### Table of minimum direct gap, effective hole mass and effective electron mass for crystals of space group Cmmm

9 crystals of space group Cmmm were calculated with r2SCAN in VASP 6.6.1. The table gives their minimum direct gap, effective hole mass and effective electron mass.

```
crystal	minimum direct gap (eV)	hole mass (mₑ)	electron mass (mₑ)
SrCaHf2O6	4.3	1.2	0.53
ZrHf2SiO8	3.2	2.2	1.05
SrCaTi2O6	2.6	1.1	0.61
ScSbO4	2.3	1.7	0.36
SnBrCl	2.2	0.7	0.30
ScPO4	1.8	1.9	0.55
Si2SnPbO8	1.6	1.5	0.25
ScAsO4	1.4	1.8	0.36
Sr4MgZnN4	0.5	0.8	0.27
```

The minimum direct gap is largest for SrCaHf2O6 at 4.3 eV and smallest for Sr4MgZnN4 at 0.5 eV. Crystals with a larger effective electron mass mostly have a larger minimum direct gap as well. The trend breaks for SrCaTi2O6 and SrCaHf2O6. Although the effective electron mass of SrCaTi2O6 is larger, at 0.61 mₑ against 0.53 mₑ, its minimum direct gap of 2.6 eV is smaller than the 4.3 eV of SrCaHf2O6. Going down the group, the minimum direct gap follows no single direction: ScPO4 1.8 eV, ScAsO4 1.4 eV, ScSbO4 2.3 eV.